# Computed band gap and formation energy for crystals of space group Imma that contain selenium

For 8 crystals of space group Imma that contain selenium, the band gap and formation energy were calculated with PBEsol using Quantum ESPRESSO and are given below. Mean atomic masses follow from the composition and are not outputs of the calculations. Measured band gaps are typically larger than those obtained with PBEsol.

| crystal | mean atomic mass (u) | band gap (eV) | formation energy (eV/atom) |
|---|---|---|---|
| K2Li2SeS | 33.85 | 2.853 | -1.2394 |
| YAlSe3 | 70.56 | 0.575 | -1.2043 |
| ZrHfSi2Se2 | 80.64 | 0.000 | -1.1329 |
| Li2HSeCl | 25.86 | 3.238 | -1.0826 |
| BaZrPb2Se7 | 108.70 | 0.161 | -0.7052 |
| SrRuSe3 | 85.12 | 0.000 | -0.7036 |
| AlGaSe3 | 66.72 | 0.000 | -0.4902 |
| VSbSe4 | 81.43 | 0.000 | -0.4195 |

A larger band gap mostly goes with a lower formation energy. Li2HSeCl departs from this trend: its band gap of 3.238 eV exceeds the 0.575 eV of YAlSe3, yet its formation energy of -1.0826 eV/atom is higher than the -1.2043 eV/atom of YAlSe3. The comparison of BaZrPb2Se7 with ZrHfSi2Se2 shows the same kind of deviation, as BaZrPb2Se7 has a larger band gap, 0.161 eV compared with 0.000 eV, and nevertheless a higher formation energy, -0.7052 eV/atom compared with -1.1329 eV/atom.